**Maximum shift of a host atom, defect formation energy and outward shift of the neighbours across a set of cadmium vacancies in crystals that contain oxygen**

The table lists the maximum shift of a host atom, defect formation energy and outward shift of the neighbours of 7 cadmium vacancies in crystals that contain oxygen, all calculated with PBE in Quantum ESPRESSO 7.5.

```json
[
  {"crystal": "Cd2SeSO8", "crystal structure": "Pm", "defect": "Cd vacancy (site 2 of 2), cell of 23 atoms", "max. shift of a host atom (Å)": 0.24, "defect formation energy (eV)": 5.64, "mean outward shift of neighbours (Å)": 0.082},
  {"crystal": "Li2CdGeO4", "crystal structure": "C222_1", "defect": "Cd vacancy, cell of 31 atoms", "max. shift of a host atom (Å)": 0.36, "defect formation energy (eV)": 5.12, "mean outward shift of neighbours (Å)": 0.215},
  {"crystal": "Ga2CdO4", "crystal structure": "spinel", "defect": "Cd vacancy, cell of 27 atoms", "max. shift of a host atom (Å)": 0.09, "defect formation energy (eV)": 5.09, "mean outward shift of neighbours (Å)": 0.053},
  {"crystal": "ZnCdO2", "crystal structure": "P3m1", "defect": "Cd vacancy, cell of 35 atoms", "max. shift of a host atom (Å)": 0.16, "defect formation energy (eV)": 4.51, "mean outward shift of neighbours (Å)": 0.052},
  {"crystal": "Zn2CdO3", "crystal structure": "P3m1", "defect": "Cd vacancy (site 2 of 2), cell of 35 atoms", "max. shift of a host atom (Å)": 0.24, "defect formation energy (eV)": 4.29, "mean outward shift of neighbours (Å)": 0.071},
  {"crystal": "Zn3CdO4", "crystal structure": "P3m1", "defect": "Cd vacancy, cell of 31 atoms", "max. shift of a host atom (Å)": 0.22, "defect formation energy (eV)": 4.20, "mean outward shift of neighbours (Å)": 0.072},
  {"crystal": "CdO", "crystal structure": "rock salt", "defect": "Cd vacancy, cell of 31 atoms", "max. shift of a host atom (Å)": 0.18, "defect formation energy (eV)": 1.65, "mean outward shift of neighbours (Å)": 0.181}
]
```

The outward shift of the neighbours spans from the Cd vacancy in ZnCdO2, at 0.052 Å, to the Cd vacancy in Li2CdGeO4, at 0.215 Å. Crystals with a larger maximum shift of a host atom tend to have a larger outward shift of the neighbours as well, though not in every case.

Compare the Cd vacancy in Zn2CdO3 and the Cd vacancy in CdO. The maximum shift of a host atom of the Cd vacancy in Zn2CdO3 is larger (0.24 Å against 0.18 Å), but its outward shift of the neighbours is smaller (0.071 Å against 0.181 Å). The 3 crystals that contain zinc have a mean outward shift of the neighbours of 0.065 Å. For the others it is 0.133 Å. We treat the defects as neutral, with energies for atoms exchanged with the pure elements.